**Crystals of two elements compared by basal-plane product of resistivity and mean free path and basal-plane Drude plasma energy**

We calculated the basal-plane product of resistivity and mean free path and basal-plane Drude plasma energy of 6 crystals of two elements. The method was r2SCAN, and the runs were done in the unnamed plane-wave code. Before these calculations, the crystal structures had been relaxed. The method for that was PBEsol.

| crystal | structure | basal-plane product of resistivity and mean free path (×10⁻¹⁶ Ω m²) | basal-plane Drude plasma energy (eV) |
|---|---|---|---|
| HfH2 | I4/mmm | 19.461 | 4.1 |
| YPt5 | P6/mmm | 12.893 | 4.8 |
| VB2 | P6/mmm | 7.874 | 5.9 |
| NiCu3 | P-6m2 | 6.126 | 6.9 |
| NiAg3 | P-6m2 | 7.929 | 7.1 |
| Zn3Ga2 | R-3m | 7.516 | 9.8 |

Now compare the basal-plane Drude plasma energy with the basal-plane product of resistivity and mean free path. Crystals whose basal-plane Drude plasma energy is higher mostly have a smaller basal-plane product of resistivity and mean free path. This is a tendency, not a strict rule. Compare NiAg3 with VB2. The basal-plane Drude plasma energy is 7.1 eV for NiAg3 and 5.9 eV for VB2. The basal-plane product of resistivity and mean free path is 7.929 ×10⁻¹⁶ Ω m² for NiAg3 and 7.874 ×10⁻¹⁶ Ω m² for VB2. So here the trend breaks, since the basal-plane product of resistivity and mean free path of NiAg3 is larger. HfH2 has the largest basal-plane product of resistivity and mean free path here, 19.461 ×10⁻¹⁶ Ω m². NiCu3 has the smallest, 6.126 ×10⁻¹⁶ Ω m².